Calculated Grüneisen parameter and maximum zone-centre phonon frequency without LO shift for crystals of three elements

The table contains 11 crystals of three elements together with their Grüneisen parameter and maximum zone-centre phonon frequency without LO shift, which were calculated with PET-OMAD-S in UPET 0.3.1.

```
crystal         structure  Grüneisen parameter at 300 K  max. phonon at Γ, no LO shift (cm⁻¹)
Ga2BiP              I-42d                          0.73                                 339.3
GaIn2N3             I-4m2                          0.83                                 599.6
KTaO3    cubic perovskite                          1.48                                 524.9
TlAgTe               Pnma                          1.32                                 145.3
NiSbS               P2_13                          1.57                                 291.6
BaTaO3   cubic perovskite                          1.29                                 561.0
CdSnO3                R-3                          1.41                                 588.2
B2PN                 P3m1                          1.07                                 964.3
LiAlCu2           Heusler                          1.76                                 430.6
Ga2SbP              I-42d                          0.68                                 348.8
AlIn2N3              P3m1                          0.77                                 729.4
```

The maximum zone-centre phonon frequency without LO shift and the Grüneisen parameter did not appear to be related in any clear way. For GaIn2N3 and CdSnO3, the maximum zone-centre phonon frequency without LO shift was nearly equal, 599.6 cm⁻¹ against 588.2 cm⁻¹, yet the Grüneisen parameter differed clearly, 0.83 against 1.41.

Splitting the table into the 3 crystals that contain gallium and the rest gave a mean Grüneisen parameter of 0.75 for the first group and 1.33 for the second. LiAlCu2 had the largest Grüneisen parameter of all the crystals, 1.76, whereas the Grüneisen parameter of Ga2SbP was the smallest, 0.68.